Calculated surface energy, band gap and mean nearest-neighbour distance of films that contain arsenic

Listed below are the surface energy, band gap and mean nearest-neighbour distance of 13 films that contain arsenic, as calculated with PBE using VASP.

| crystal | crystal structure | film | surface energy (J/m²) | band gap (eV) | mean nearest-neighbour distance (Å) |
|---|---|---|---|---|---|
| Al5As2P3(100) | Imm2 | 5.9 Å | 0.9 | 0.3 | 2.3799 |
| Ga3As2P(010) | Imm2 | 18.0 Å | 0.6 | 0.9 | 2.4165 |
| Ga3As2N(100) | I-4m2 | 5.7 Å | 0.6 | 0.0 | 2.2180 |
| Al2Ga3AsP4(100) | Imm2 | 5.9 Å | 0.8 | 0.5 | 2.3703 |
| AlNiPtAs(100) | Pmn2_1 | 3.7 Å | 1.0 | 0.0 | 2.4305 |
| TaNbAsP(010) | Pc | 14.5 Å | 1.9 | 0.0 | 2.5330 |
| BaNi2As2(100) | I4/mmm | 4.2 Å | 0.6 | 0.0 | 2.4663 |
| CaCo2As2(100) | I4/mmm | 4.0 Å | 0.9 | 0.0 | 2.3286 |
| Fe2As(100) | P4/nmm | 9.2 Å | 1.3 | 0.0 | 2.4188 |
| Al2Ga2InAs5(11-20) | R3m | 6.2 Å | 0.6 | 0.4 | 2.4910 |
| Al3As2P(11-20) | P3m1 | 6.0 Å | 0.8 | 0.4 | 2.4094 |
| AlGaSbAs(010) | Cm | 8.4 Å | 0.5 | 1.0 | 2.5187 |
| Al3In2As3P2(11-20) | R3m | 6.2 Å | 0.7 | 0.6 | 2.4512 |

A systematic dependence of the mean nearest-neighbour distance on the band gap cannot be identified from these data. The mean nearest-neighbour distance ranges from 2.2180 Å for Ga3As2N(100) to 2.5330 Å for TaNbAsP(010).